Computed density, band gap and volume per atom for crystals that contain fluorine

The table lists density, band gap and volume per atom for 7 crystals that contain fluorine. We compute all values with PBE in VASP.

```
crystal   structure  density (g/cm³)  band gap (eV)  volume per atom (Å³)
Ta2SiOF2     P4/mmm             7.93            0.0                  15.5
WCl2F2       I4/mmm             7.09            0.0                  13.7
La2SiF       P4/nmm             4.29            0.0                  31.4
CaF2         P4/mmm             3.05            5.2                  14.2
KF             P4mm             2.79            6.3                  17.3
SiF2         P4/nmm             1.98            2.3                  18.5
Na6H5F       P4/mmm             1.62            3.9                  13.9
```

We split the table: 3 crystals contain silicon and average 0.8 eV for the band gap, the remaining ones 3.9 eV. The density and the band gap tend to move in opposite directions: a higher density usually comes with a smaller band gap. Not every pair follows the pattern. For CaF2 and SiF2, the densities are 3.05 g/cm³ and 1.98 g/cm³, so CaF2 has the higher density, yet the band gaps are 5.2 eV and 2.3 eV, and the band gap of CaF2 is the larger one. One more counterexample comes from KF and Na6H5F. For density, we get 2.79 g/cm³ for KF and 1.62 g/cm³ for Na6H5F. For band gap, we get 6.3 eV for KF and 3.9 eV for Na6H5F. So KF has the higher density but the larger band gap.